# Calculated maximum zone-centre phonon frequency without LO shift and mean nearest-neighbour distance of crystals of four elements

For each of the 10 crystals of four elements below, the maximum zone-centre phonon frequency without LO shift and mean nearest-neighbour distance were calculated with r2SCAN, using the unnamed code.

```json
[
  {"crystal": "InAgAuSb (P3m1)", "max. phonon at Γ, no LO shift (cm⁻¹)": 167.38, "mean nearest-neighbour distance (Å)": 2.8119},
  {"crystal": "Hg3TeSeS (Imm2)", "max. phonon at Γ, no LO shift (cm⁻¹)": 216.41, "mean nearest-neighbour distance (Å)": 2.6648},
  {"crystal": "Mg2ZnHgSe4 (P4mm)", "max. phonon at Γ, no LO shift (cm⁻¹)": 264.64, "mean nearest-neighbour distance (Å)": 2.5980},
  {"crystal": "SrCdSn2P4 (I-4)", "max. phonon at Γ, no LO shift (cm⁻¹)": 349.97, "mean nearest-neighbour distance (Å)": 2.5794},
  {"crystal": "AlGa3As2P2 (R3m)", "max. phonon at Γ, no LO shift (cm⁻¹)": 440.92, "mean nearest-neighbour distance (Å)": 2.3919},
  {"crystal": "InBi2BrO4 (P4/mmm)", "max. phonon at Γ, no LO shift (cm⁻¹)": 553.94, "mean nearest-neighbour distance (Å)": 2.3888},
  {"crystal": "Cd2SiGeO6 (R3)", "max. phonon at Γ, no LO shift (cm⁻¹)": 746.43, "mean nearest-neighbour distance (Å)": 1.8909},
  {"crystal": "Ba2LuSbO6 (Fm-3m)", "max. phonon at Γ, no LO shift (cm⁻¹)": 757.31, "mean nearest-neighbour distance (Å)": 2.2059},
  {"crystal": "BaSr2Ti3O9 (P-3m1)", "max. phonon at Γ, no LO shift (cm⁻¹)": 800.91, "mean nearest-neighbour distance (Å)": 2.1256},
  {"crystal": "KNa2LiO2 (I4mm)", "max. phonon at Γ, no LO shift (cm⁻¹)": 878.28, "mean nearest-neighbour distance (Å)": 2.1155}
]
```

As a rule, though not always, a larger mean nearest-neighbour distance comes with a lower maximum zone-centre phonon frequency without LO shift. The tendency does not hold for BaSr2Ti3O9 and Cd2SiGeO6. Although BaSr2Ti3O9 has a larger mean nearest-neighbour distance (2.1256 Å, against 1.8909 Å for Cd2SiGeO6), its maximum zone-centre phonon frequency without LO shift of 800.91 cm⁻¹ is higher than the 746.43 cm⁻¹ of Cd2SiGeO6. Averaged over the 5 crystals that contain oxygen, the maximum zone-centre phonon frequency without LO shift is 747.37 cm⁻¹, compared with 287.86 cm⁻¹ for the others.